## Computed mean nearest-neighbour distance, formation energy and band gap across crystals of three elements

Using SIESTA and vdW-DF-cx, we calculated the mean nearest-neighbour distance, formation energy and band gap of 11 crystals of three elements, and the table that follows lists them for each crystal.

| crystal | structure | mean nearest-neighbour distance (Å) | formation energy (eV/atom) | band gap (eV) |
|---|---|---|---|---|
| Mn4Te3Se | P4mm | 2.507 | 0.032 | 0.00 |
| SiGeSn3 | R3m | 2.625 | 0.083 | 0.00 |
| HfTiN | Pmn2_1 | 2.132 | -1.549 | 0.00 |
| MgSnS2 | P4mm | 2.586 | -0.827 | 0.40 |
| AlGaO3 | Cm | 1.841 | -2.556 | 3.01 |
| K3TaO8 | I-42m | 1.858 | -1.678 | 2.99 |
| ScVCl6 | P-31m | 2.393 | -1.934 | 0.00 |
| CoRuSn8 | I-4c2 | 2.716 | -0.059 | 0.00 |
| CsNiCl3 | P6_3/mmc | 2.632 | -1.498 | 0.93 |
| Ag3SCl | R3 | 2.539 | -0.244 | 0.81 |
| La2ScTa | Pmm2 | 3.213 | 0.450 | 0.00 |

On the whole, the mean nearest-neighbour distance rises along with the formation energy: where the formation energy is higher, the mean nearest-neighbour distance is usually larger too. You can see an exception in Mn4Te3Se and CsNiCl3: Mn4Te3Se has the higher formation energy of the two, 0.032 eV/atom compared with -1.498 eV/atom, and still its mean nearest-neighbour distance (2.507 Å) is smaller than that of CsNiCl3 (2.632 Å). The mean nearest-neighbour distance is largest for La2ScTa, at 3.213 Å, and smallest for AlGaO3, at 1.841 Å.